## Fermi velocity and density of states near the Fermi level for a set of crystals of three elements

For 12 crystals of three elements, the Fermi velocity and density of states near the Fermi level were calculated with AM05 in Quantum ESPRESSO, and the results are collected in the table. The calculations start from structures that had already been relaxed with r2SCAN. The mean atomic mass in the table is not a result of the calculations but follows directly from the chemical formula.

```
crystal,structure,mean Fermi velocity (×10⁵ m/s),DOS within 0.2 eV of the Fermi level (states/eV per atom),mean atomic mass (u)
TaWN2,Imm2,5.536,0.344,98
TaMoN2,Imm2,5.014,0.348,76
CuPd2Ge,Heusler,7.120,0.475,87
VMoN2,P-3m1,4.936,0.478,44
CuAuO2,R-3m,3.323,0.480,73
V2CrFe,Heusler,2.779,0.517,52
Ni2CuSn,F-43m,6.139,0.558,75
TaCrN2,Imm2,2.681,0.568,65
NbWC2,Pmm2,3.614,0.629,75
WSiC2,P-4m2,4.002,0.680,59
VWC2,Pmm2,2.967,0.749,65
TiWC2,Pmm2,2.655,0.836,64
```

The density of states near the Fermi level ranges from 0.344 states/eV per atom for TaWN2 to 0.836 states/eV per atom for TiWC2. The density of states near the Fermi level and the Fermi velocity broadly move in opposite directions: where the density of states near the Fermi level is higher, the Fermi velocity is mostly lower.

WSiC2 and V2CrFe go against this tendency. The density of states near the Fermi level of WSiC2 is higher (0.680 states/eV per atom against 0.517 states/eV per atom), while its Fermi velocity is higher: 4.002 ×10⁵ m/s against 2.779 ×10⁵ m/s. A mean density of states near the Fermi level of 0.724 states/eV per atom is found for the 4 crystals that contain carbon, against 0.471 states/eV per atom for all other entries. With 0.475 states/eV per atom and 0.480 states/eV per atom, CuPd2Ge and CuAuO2 are nearly matched in density of states near the Fermi level. In Fermi velocity, however, they differ clearly: 7.120 ×10⁵ m/s for CuPd2Ge and 3.323 ×10⁵ m/s for CuAuO2. A steady fall in density of states near the Fermi level is seen in TaCrN2 0.568 states/eV per atom, TaMoN2 0.348 states/eV per atom, TaWN2 0.344 states/eV per atom, where one element moves down its group and the rest stays unchanged.